Results for point defects in crystals that contain nitrogen: maximum atomic spin moment and gap between filled and empty levels

For 10 point defects in crystals that contain nitrogen, the maximum atomic spin moment and gap between filled and empty levels were calculated with PBE using VASP, and the results are collected in the table below.

| crystal | crystal structure | defect | max. spin moment of an atom (μB) | gap between filled and empty levels (eV) |
|---|---|---|---|---|
| LiSiNO | Pca2_1 | N vacancy, cell of 31 atoms | 0.162 | 0.707 |
| Al5GaN6 | P31m | 5.56% C | 0.275 | 0.217 |
| ScGa2N3 | P6_3mc | C-doped, cell of 48 atoms | 0.332 | 0.182 |
| LiYNCl | R3m | N vacancy, cell of 27 atoms | 0.122 | 0.159 |
| Al2GaN3 | Cm | Ga vacancy (site 1 of 2), cell of 35 atoms | 0.436 | 0.126 |
| Na3BN2 | P2_1/c | Hg-doped, cell of 24 atoms | 0.323 | 0.095 |
| Sc4AlInN6 | C2/m | Cd-doped, cell of 24 atoms | 0.139 | 0.018 |
| YSc2In2N5 | R-3m | Pb-doped, cell of 30 atoms | 0.208 | 0.000 |
| AlN | rock salt | Pb-doped, cell of 54 atoms | 0.282 | 0.000 |
| GaAlN2 | Cm | C-doped, cell of 36 atoms | 0.227 | 0.000 |

In this table, the gap between filled and empty levels and the maximum atomic spin moment show no clear relationship.